**Calculated lattice parameter a and density of crystals of space group P-4m2 that contain arsenic**

In the table below are the lattice parameter a and density of 9 crystals of space group P-4m2 that contain arsenic. These values were not taken from elsewhere but calculated by us with PET-OMAD-S+D3(BJ) in UPET 0.3.1. The mean atomic mass depends only on the formula, so it is not an outcome of the calculations.

```
crystal      a (Å)  density (g/cm³)  mean atomic mass (u)
B2SbAs       3.500             5.95                    55
Ga2AsN       3.561             5.92                    57
GaBAs2       3.616             5.52                    58
GaAlAs2      3.972             4.62                    62
Al5GaAs6     3.977             4.07                    55
AlGa2InAs4   4.034             5.16                    73
GaInAs2      4.101             5.64                    84
AlGa2In3As6  4.105             5.40                    80
AlInAs2      4.112             4.91                    73
```

The lattice parameter a ranges from 3.500 Å for B2SbAs up to 4.112 Å for AlInAs2. On the whole, crystals with a higher mean atomic mass also tend to have a larger lattice parameter a, although the trend is not without exceptions. The comparison between GaBAs2 and Al5GaAs6 runs the other way. Although the mean atomic mass of GaBAs2 is higher, at 58 u against 55 u, its lattice parameter a is smaller, at 3.616 Å against 3.977 Å. The mean lattice parameter a of the 4 crystals that contain indium is 4.088 Å. The crystals that remain have a mean lattice parameter a of 3.725 Å.